### Crystals of space group P-43m that contain arsenic: density and lattice parameter a

Here are density and lattice parameter a for 8 crystals of space group P-43m that contain arsenic. The calculations used PBE+D3(BJ) and were carried out in CP2K 2026.2. Unlike the other columns, the mean atomic mass needs no calculation. It is fixed by the formula.

| crystal | mean atomic mass (u) | density (g/cm³) | a (Å) |
|---|---|---|---|
| Al4AsP3 | 34.47 | 2.7 | 5.508 |
| Ga4AsP3 | 55.84 | 4.4 | 5.521 |
| Al4As3P | 45.46 | 3.4 | 5.622 |
| Ga3InAs4 | 77.96 | 5.3 | 5.814 |
| Ga4SbAs3 | 78.18 | 5.3 | 5.818 |
| In4AsP3 | 78.39 | 4.9 | 5.965 |
| GaIn3As4 | 89.23 | 5.4 | 6.029 |
| Al4Sb3As | 68.52 | 4.1 | 6.040 |

The lattice parameters a mostly follow the mean atomic masses. A crystal with a higher mean atomic mass usually has a larger lattice parameter a. Compare Ga4SbAs3 with Al4Sb3As. The mean atomic mass of Ga4SbAs3, 78.18 u, is higher than the 68.52 u of Al4Sb3As. The lattice parameter a of Ga4SbAs3, 5.818 Å, is smaller than the 6.040 Å of Al4Sb3As. This goes against the tendency. The lattice parameter a ranges from 5.508 Å for Al4AsP3 to 6.040 Å for Al4Sb3As. In Al4AsP3 5.508 Å, Ga4AsP3 5.521 Å, In4AsP3 5.965 Å, one element goes down its group of the periodic table. The lattice parameter a increases steadily along the series. The mean lattice parameter a is 5.654 Å for the 4 crystals that contain phosphorus. For the remaining crystals it is 5.925 Å.